Computed Young's modulus, maximum zone-centre phonon frequency without LO shift and minimum optical phonon frequency of crystals of three elements

The following table gives the Young's modulus, maximum zone-centre phonon frequency without LO shift and minimum optical phonon frequency of 9 crystals of three elements. The values are results of MACE-MPA-0 calculations carried out in MACE.

| crystal | Young's modulus (GPa) | max. phonon at Γ, no LO shift (cm⁻¹) | min. optical phonon at Γ (cm⁻¹) |
|---|---|---|---|
| FeCoNi6 (P4/mmm) | 272 | 263.94 | 148.24 |
| Si2Ge3Pb (Cm) | 63 | 311.95 | 53.64 |
| GaAuS2 (R-3m) | 67 | 408.17 | 65.15 |
| ScAlAs2 (Pnma) | 75 | 285.01 | 53.33 |
| GaAlAs2 (P-4m2) | 89 | 331.15 | 92.75 |
| TaV3C4 (Pm-3m) | 463 | 636.46 | 146.11 |
| CoNiSn2 (Pnnm) | 112 | 225.00 | 58.46 |
| Ta3Nb3Si2 (R32) | 288 | 268.27 | 95.28 |
| AlGa4N5 (R3m) | 245 | 755.45 | 84.24 |

Of the crystals in the table, TaV3C4 has the highest Young's modulus, at 463 GPa, and Si2Ge3Pb the lowest, at 63 GPa. The minimum optical phonon frequency and the Young's modulus broadly go together: crystals whose minimum optical phonon frequency is higher mostly have a higher Young's modulus.

The tendency fails for FeCoNi6 relative to TaV3C4: the minimum optical phonon frequency is higher for FeCoNi6 (148.24 cm⁻¹, as against 146.11 cm⁻¹), whereas the Young's modulus is lower (272 GPa, as against 463 GPa). With nearly equal minimum optical phonon frequency, 148.24 cm⁻¹ for FeCoNi6 and 146.11 cm⁻¹ for TaV3C4, the two crystals differ clearly in Young's modulus: 272 GPa against 463 GPa.